Crystals of space group Cmmm: Drude plasma energy, product of resistivity and mean free path and mean nearest-neighbour distance

Here are 8 crystals of space group Cmmm with their Drude plasma energy, product of resistivity and mean free path and mean nearest-neighbour distance. These values come from PBEsol calculations run in VASP 6.6.1.

| crystal | Drude plasma energy (eV) | resistivity × mean free path (×10⁻¹⁶ Ω m²) | mean nearest-neighbour distance (Å) |
|---|---|---|---|
| V5In | 3.328 | 13.16 | 2.4916 |
| IrRuO4 | 3.437 | 14.04 | 1.9464 |
| ZrTi2O | 3.673 | 13.45 | 2.1276 |
| Al3NiRu2 | 4.840 | 15.14 | 2.5204 |
| TaNbMo4 | 7.115 | 8.67 | 2.7297 |
| TiMo | 7.211 | 5.31 | 2.6383 |
| Ta5V | 7.462 | 4.77 | 2.7595 |
| AgAu3 | 8.636 | 8.66 | 2.8766 |

There is a general tendency for the Drude plasma energy to be higher when the mean nearest-neighbour distance is larger, but it is a tendency, not a strict rule. V5In and IrRuO4 go against the trend. The mean nearest-neighbour distance is larger for V5In (2.4916 Å versus 1.9464 Å), but the Drude plasma energy of V5In (3.328 eV) is lower than that of IrRuO4 (3.437 eV).